### Table of formation energy and band gap for crystals of four elements

Using GPAW with PBEsol, formation energy and band gap were calculated for 8 crystals of four elements. The table gives the results. The column for mean atomic mass is taken from the formula of each crystal. Measured band gaps are usually larger than those from PBEsol.

\begin{tabular}{lrrrr}
\hline
crystal & structure & formation energy (eV/atom) & band gap (eV) & mean atomic mass (u) \\
\hline
Pb3TeSeS & P3m1 & -0.47 & 0.3 & 143.4 \\
Hg4Pb4SeS7 & Cm & -0.26 & 1.0 & 120.9 \\
BaNbMnSb2 & I-4m2 & -0.35 & 0.0 & 105.7 \\
BaSrCa2Sn2 & Pmn2\_1 & -0.71 & 0.2 & 90.4 \\
Zr4SeC2S & P-3m1 & -1.43 & 0.0 & 62.5 \\
TiTaNbC3 & I4mm & -0.78 & 0.0 & 59.6 \\
Ti5NiSi3Ge3 & Imm2 & -0.44 & 0.0 & 50.0 \\
Mg2SiGeO6 & R3 & -2.51 & 4.6 & 24.5 \\
\hline
\end{tabular}

For these entries, band gap and mean atomic mass appear unrelated.